Calculated change in volume per atom and density of states near the Fermi level for point defects in crystals that contain germanium

Listed here are 12 point defects in crystals that contain germanium with their change in volume per atom and density of states near the Fermi level. These are calculated values, obtained with r2SCAN in VASP 6.6.1, not measurements.

\begin{tabular}{lrrrr}
\hline
crystal & crystal structure & defect & change in volume (\%) & DOS within 0.4 eV of the Fermi level (states/eV per atom) \\
\hline
SiGeSn & P3m1 & Al-doped, cell of 24 atoms & -2.0 & 0.1 \\
LaCu2Ge2 & I4/mmm & 25\% Si & -1.5 & 0.3 \\
Ni4Si3Ge & R3 & 12.5\% Fe & -1.4 & 0.3 \\
Ni2Pd4Ge3 & Amm2 & 12.5\% Li & -1.3 & 0.2 \\
Si2GeSnC2 & P3m1 & 25\% Ga & -0.1 & 0.1 \\
Ge2Sn & P3m1 & Al-doped, cell of 24 atoms & 0.3 & 0.1 \\
Si3Ge3SnC & Pm & 16.7\% As & 0.4 & 0.1 \\
Hf2Ge & I4/mcm & Sc-doped, cell of 24 atoms & 0.4 & 0.5 \\
W4Si5Ge3 & Amm2 & As-doped, cell of 36 atoms & 0.7 & 0.2 \\
Pt4SiGe3 & Pm & 12.5\% Ag & 1.6 & 0.3 \\
TiGe2 & Fddd & 25\% Hf & 2.8 & 0.3 \\
Si5GeC4 & Cm & As-doped, cell of 30 atoms & 5.1 & 0.1 \\
\hline
\end{tabular}

For these crystals the density of states near the Fermi level and the change in volume per atom appear unrelated, at least in any way that is clear from the table.